### Computed ionisation energy, electron affinity and band gap of selected films that contain oxygen

This section collects ionisation energy, electron affinity and band gap for 12 films that contain oxygen. All values are my own PBEsol+D3 results from GPAW. The geometries come from a prior relaxation with PBE.

\begin{tabular}{lrrrrr}
\hline
crystal & crystal structure & film & ionisation energy (eV) & electron affinity (eV) & band gap (eV) \\
\hline
LiBO2(110) & I-42d & 4.5 Å & 5.984 & 0.64 & 5.34 \\
LiAlO2(001) & P4\_12\_12 & 4.7 Å & 6.091 & 2.59 & 3.50 \\
Al2O3(0001) & R-3c & 4.4 Å & 5.605 & 2.20 & 3.41 \\
Li2O(111) & antifluorite & 13.4 Å & 3.938 & 0.91 & 3.02 \\
SiGeO4(001) & P2\_1/c & 7.1 Å & 7.011 & 4.08 & 2.93 \\
LiO(11-20) & P6\_3/mmc & 7.9 Å & 4.521 & 2.69 & 1.83 \\
SiO2(110) & C222\_1 & 13.2 Å & 6.160 & 4.53 & 1.63 \\
SnSiO4(010) & Cmmm & 6.5 Å & 7.571 & 6.02 & 1.55 \\
GeO2(001) & Pa-3 & 7.1 Å & 7.956 & 6.48 & 1.48 \\
GeSnO4(110) & I4\_1md & 9.4 Å & 7.969 & 6.52 & 1.45 \\
ZnSnO3(001) & C2/m & 18.0 Å & 7.598 & 6.48 & 1.11 \\
InCuO2(11-20) & R-3m & 10.1 Å & 4.699 & 4.50 & 0.20 \\
\hline
\end{tabular}

I see a general tendency for the band gap to decrease as the electron affinity increases. GeO2(001) goes against this. Its electron affinity is larger than that of InCuO2(11-20) (6.48 eV against 4.50 eV), yet its band gap is larger (1.48 eV against 0.20 eV). I find the largest value of electron affinity for GeSnO4(110), 6.52 eV, and the smallest for LiBO2(110), 0.64 eV. I find a mean electron affinity of 1.71 eV for the 4 crystals that contain lithium and of 5.10 eV for the remainder.